## Substitution energy, change in volume per atom and distance to the site's neighbours across gallium-doped crystals that contain aluminium

Using UPET with PET-OMat-S, we calculated the substitution energy, change in volume per atom and distance to the site's neighbours of 10 gallium-doped crystals that contain aluminium. The table summarises these values.

```
crystal     crystal structure                                                                defect  substitution energy (eV)  change in volume (%)  mean distance to neighbours (Å)
AlPO4                     I-4                                            Ga-doped, cell of 30 atoms                      3.28                 -0.73                            1.837
Al6C3N2                  R-3m                                            Ga-doped, cell of 44 atoms                      1.21                  0.30                            1.945
AlIn3PN3                 P3m1                                            Ga-doped, cell of 32 atoms                     -0.76                 -2.04                            2.021
Al3In2CuO8                 Cm                                            Ga-doped, cell of 28 atoms                     -0.59                 -2.75                            2.059
AlInAs2                 P-4m2                                            Ga-doped, cell of 32 atoms                     -0.20                 -1.34                            2.509
TiAlCo2               Heusler                                            Ga-doped, cell of 32 atoms                      0.41                  0.04                            2.531
V3Al                    Pm-3n                                            Ga-doped, cell of 32 atoms                     -0.14                 -0.17                            2.689
Al2Fe                  I4/mmm                                            Ga-doped, cell of 27 atoms                      0.48                  0.16                            2.739
LiAl                 I4_1/amd  Ga-doped, −0.75% biaxial strain in the (001) plane, cell of 32 atoms                      0.72                  1.56                            2.754
Al5Mo                    R-3c                                            Ga-doped, cell of 48 atoms                      0.33                  0.07                            2.807
```

For the substitution energy, the two extremes are Ga-doped AlPO4, at 3.28 eV, and Ga-doped AlIn3PN3, at -0.76 eV. There is a general tendency for the substitution energy to be higher in crystals whose change in volume per atom is larger. An exception appears with Ga-doped Al2Fe and Ga-doped AlPO4. The substitution energy of Ga-doped Al2Fe is lower (0.48 eV, against 3.28 eV for Ga-doped AlPO4), even though Ga-doped Al2Fe has the larger change in volume per atom (0.16 %, against -0.73 %). The mean substitution energy is -0.52 eV among the 3 crystals that contain indium and 0.90 eV among the rest.